## Table of ionisation energy, electron affinity and minimum direct gap for films with (11-20) faces

Calculations with PBE+D3 in GPAW yield the ionisation energy, electron affinity and minimum direct gap of the 10 films with (11-20) faces in the table. The calculations start from structures relaxed earlier with PBEsol.

\begin{tabular}{lrrrrr}
\hline
crystal & crystal structure & film & ionisation energy (eV) & electron affinity (eV) & minimum direct gap (eV) \\
\hline
Zn2TeSe(11-20) & P3m1 & 4.1 Å & 5.7 & 3.01 & 2.741 \\
SrAl2Si2(11-20) & P-3m1 & 8.4 Å & 3.7 & 3.21 & 0.813 \\
ZnS(11-20) & wurtzite & 7.6 Å & 6.2 & 3.42 & 2.822 \\
CdZnS2(11-20) & P3m1 & 5.9 Å & 6.1 & 3.86 & 2.290 \\
AlGa2SbAs2(11-20) & P3m1 & 8.3 Å & 4.9 & 4.04 & 1.146 \\
BiSb3(11-20) & R3m & 6.6 Å & 4.3 & 4.10 & 0.248 \\
SnGeSiC(11-20) & P3m1 & 7.4 Å & 4.5 & 4.19 & 0.306 \\
AlP(11-20) & wurtzite & 5.8 Å & 5.7 & 4.37 & 1.518 \\
GaInP2(11-20) & P3m1 & 6.0 Å & 5.5 & 4.42 & 1.410 \\
ZnGeAsP(11-20) & R3m & 7.8 Å & 5.0 & 4.58 & 0.731 \\
\hline
\end{tabular}

As a tendency, crystals whose minimum direct gap is larger also have a higher ionisation energy. An exception is SrAl2Si2(11-20): its minimum direct gap is larger than that of SnGeSiC(11-20) (0.813 eV against 0.306 eV), yet its ionisation energy is lower (3.7 eV against 4.5 eV). For the 4 crystals that contain zinc, the ionisation energy averages 5.8 eV. The remaining crystals average 4.8 eV.